# Ionisation energy and band gap across films that contain oxygen

The table below lists the ionisation energy and band gap of 8 films that contain oxygen, all calculated with PBEsol in GPAW 26.7.0. Before these calculations, all structures were relaxed with r2SCAN.

```
crystal      crystal structure    film  ionisation energy (eV)  band gap (eV)
ZnO(10-10)            wurtzite   8.5 Å                     5.8            1.0
Ag2CO3(001)             P2_1/m   9.8 Å                     6.2            1.1
PbO2(001)               rutile   3.4 Å                     7.6            1.3
Ta2O5(010)                Cmmm   6.6 Å                     5.7            1.7
AgReO4(001)             I4_1/a   5.8 Å                     7.1            1.8
GeO2(001)             P4_12_12  10.8 Å                     7.7            2.3
CdSeO4(100)             Pmn2_1   6.6 Å                     7.7            2.4
SiO2(0001)              P3_221   7.3 Å                     8.2            3.9
```

Taken across the table, the crystals with the higher ionisation energy mostly show the larger band gap too. Compare Ag2CO3(001) and Ta2O5(010). Although Ag2CO3(001) has the higher ionisation energy (6.2 eV, with 5.7 eV for Ta2O5(010)), its band gap is smaller, at 1.1 eV against 1.7 eV. The highest ionisation energy in the table belongs to SiO2(0001) (8.2 eV), and the lowest to Ta2O5(010) (5.7 eV).